## Calculated Fermi velocity and density of states near the Fermi level for crystals of the WC type that contain copper

We calculated the Fermi velocity and density of states near the Fermi level of 7 crystals of the WC type that contain copper with LDA (VWN). The runs were done in FLEUR. The table below collects the results. Before computing these properties, we relaxed each structure with PBEsol.

| crystal | mean Fermi velocity (×10⁵ m/s) | DOS within 0.2 eV of the Fermi level (states/eV per atom) |
|---|---|---|
| AlCu | 8.529 | 0.242 |
| ZrCu | 3.518 | 0.942 |
| CoCu | 2.867 | 1.145 |
| TiCu | 2.890 | 1.083 |
| CuIr | 3.026 | 1.186 |
| TaCu | 4.808 | 0.647 |
| NbCu | 5.115 | 0.788 |

Among these crystals, the Fermi velocity is highest for AlCu (8.529 ×10⁵ m/s). It is lowest for CoCu (2.867 ×10⁵ m/s). A higher Fermi velocity usually goes with a lower density of states near the Fermi level in this set. An exception appears for CuIr and CoCu. Their Fermi velocities are 3.026 ×10⁵ m/s and 2.867 ×10⁵ m/s, so the Fermi velocity of CuIr is higher. Their densities of states near the Fermi level are 1.186 states/eV per atom and 1.145 states/eV per atom, so the density of states near the Fermi level of CuIr is higher.